The table lists the band gap and effective electron mass of 14 crystals that contain caesium, calculated with TASK in GPAW. The geometries used were relaxed with r2SCAN in advance. The mean atomic mass is fixed by the formula and does not depend on the calculations.

```
crystal                     band gap (eV)  electron mass (mₑ)  mean atomic mass (u)
CsBiTe2 (R-3m)                        1.8                0.22                149.27
Cs3Sb (P6_3/mmc)                      2.0                0.37                130.12
CsGeI3 (cubic perovskite)             0.7                0.10                117.25
CsPbBr3 (cubic perovskite)            3.0                0.25                115.96
CsYHgSe3 (Cmcm)                       2.6                0.40                109.89
Cs2AgBiBr6 (Fm-3m)                    2.2                0.31                106.21
CsSnBr3 (cubic perovskite)            1.3                0.17                 98.27
CsMgSb (P4/nmm)                       2.3                0.34                 92.99
CsLaS2 (R-3m)                         3.9                0.73                 83.98
CsCaBr3 (cubic perovskite)            6.5                0.82                 82.54
Cs2Mg2SbP (P4mm)                      2.5                0.40                 77.86
CsGeCl3 (cubic perovskite)            1.4                0.19                 62.38
Cs2NaYCl6 (Fm-3m)                     6.7                1.92                 59.04
Cs2NaYF6 (Fm-3m)                     10.2                3.69                 49.17
```

The effective electron mass of Cs2NaYF6 is the largest in the table, at 3.69 mₑ, and that of CsGeI3 the smallest, at 0.10 mₑ. On the whole, the band gap rises with the effective electron mass. For Cs3Sb and CsPbBr3 the order is different: Cs3Sb has the larger effective electron mass (0.37 mₑ versus 0.25 mₑ), while its band gap (2.0 eV) is smaller than that of CsPbBr3 (3.0 eV). Averaged over the 3 crystals that contain yttrium, the effective electron mass is 2.00 mₑ. The remaining crystals average 0.35 mₑ.